## Results for crystals that contain silicon: density and volume per atom

For 9 crystals that contain silicon, the density and volume per atom were calculated with optB86b-vdW using VASP. The results are tabulated below. The column for mean atomic mass came from the chemical formula alone, not from any calculation.

```
crystal	mean atomic mass (u)	density (g/cm³)	volume per atom (Å³)
Si2Ge (C2/m)	42.9	3.34	21.353
Si5Sn (Imm2)	43.2	3.20	22.430
Ti3TaSi8 (C222)	45.8	5.35	14.210
Si3Ge5 (P1)	55.9	4.54	20.477
SiGe2 (I4_1/amd)	57.8	4.26	22.549
Pd3IrSi4 (Pm)	78.0	8.78	14.755
HfTiSiGe (Pmmm)	81.8	8.09	16.786
ZrHfRe2Si2 (P-62m)	116.4	12.18	15.871
Pt2SiGe (P2_1/m)	122.7	12.72	16.025
```

Pt2SiGe came out with the highest density (12.72 g/cm³), while Si5Sn had the lowest density (3.20 g/cm³). The table showed a tendency for the mean atomic mass to be higher in crystals whose density was higher. One case ran the other way: Ti3TaSi8, with the higher density (5.35 g/cm³ against 4.26 g/cm³ for SiGe2), had a mean atomic mass of 45.8 u, lower than the 57.8 u of SiGe2. Why SiGe2 was less dense than Ti3TaSi8 despite heavier atoms: each atom took up more room (22.549 Å³ against 14.210 Å³). With density equal to mean atomic mass over volume per atom, this was the full explanation.